We report the band gaps of 13 crystals that contain barium, calculated at the rev-vdW-DF2 level with CP2K. The crystal structures were relaxed beforehand with r2SCAN. Unlike the other columns, the mean atomic mass follows from the composition.

| crystal | mean atomic mass (u) | band gap (eV) |
|---|---|---|
| Ba3CaNb2O9 (P6_3/mmc) | 52.1 | 3.16 |
| Ba2HfTiO6 (P4/mmm) | 59.7 | 2.28 |
| Ba2ZrSnO6 (Fm-3m) | 58.1 | 4.01 |
| Ba3NaN (P6_3/mmc) | 89.8 | 0.00 |
| BaAuSi2Ge (I4mm) | 92.6 | 0.00 |
| Ba3NaP (P6_3/mmc) | 93.2 | 0.00 |
| Ba2CuAg3O4 (C2/m) | 72.6 | 1.69 |
| BaRh2Sb2 (I4/mmm) | 117.3 | 0.00 |
| Ba2ScNbO6 (P4/mmm) | 50.9 | 0.51 |
| Ba2ZrHfS6 (P2_1/c) | 73.7 | 1.11 |
| BaMgSi (P4/nmm) | 63.2 | 0.00 |
| Ba2ZrPbO6 (I4/m) | 66.9 | 2.26 |
| Ba2ZrTiO6 (Fm-3m) | 51.0 | 2.29 |

As a general tendency, the mean atomic mass is lower in crystals whose band gap is larger. For Ba2HfTiO6 and Ba2ScNbO6 the pattern is reversed: Ba2HfTiO6 leads in band gap (2.28 eV against 0.51 eV), yet its mean atomic mass is higher (59.7 u against 50.9 u). The mean band gap comes to 2.31 eV across the 7 crystals that contain oxygen, and to 0.19 eV across the others.